## Ionisation energy, mean nearest-neighbour distance and electron affinity of films that contain niobium

The table lists ionisation energy, mean nearest-neighbour distance and electron affinity for 10 films that contain niobium. All values were calculated at the PBE level with GPAW.

| crystal | crystal structure | film | ionisation energy (eV) | mean nearest-neighbour distance (Å) | electron affinity (eV) |
|---|---|---|---|---|---|
| YNbO4(100) | P2_1 | 10.4 Å | 6.78 | 1.989 | 3.8 |
| LiNbS2(11-20) | P6_3/mmc | 8.4 Å | 4.14 | 2.449 | 4.0 |
| Nb2O5(100) | C2/m | 12.9 Å | 5.85 | 1.850 | 4.2 |
| TaNbSe3(010) | P2_1/m | 5.2 Å | 4.68 | 2.534 | 4.3 |
| NbSi2BiO8(100) | I-4m2 | 6.9 Å | 6.63 | 1.737 | 4.6 |
| Nb2AsP(010) | Imm2 | 3.4 Å | 4.85 | 2.450 | 4.8 |
| NbNO(001) | P2_1/c | 7.7 Å | 6.63 | 1.907 | 4.9 |
| NbBO4(110) | I4_1/amd | 6.7 Å | 7.84 | 1.581 | 5.1 |
| LiNbS3(11-20) | R3c | 12.6 Å | 6.09 | 2.338 | 5.2 |
| NbAlO4(010) | Cmmm | 13.2 Å | 7.05 | 1.916 | 5.4 |

Of all entries, TaNbSe3(010) has the largest mean nearest-neighbour distance, 2.534 Å. NbBO4(110) has the smallest one, 1.581 Å. The ionisation energy and the mean nearest-neighbour distance tend to move in opposite directions. Compare YNbO4(100) (ionisation energy 6.78 eV, mean nearest-neighbour distance 1.989 Å) with Nb2O5(100) (ionisation energy 5.85 eV, mean nearest-neighbour distance 1.850 Å). Here the crystal with the higher ionisation energy has the larger mean nearest-neighbour distance.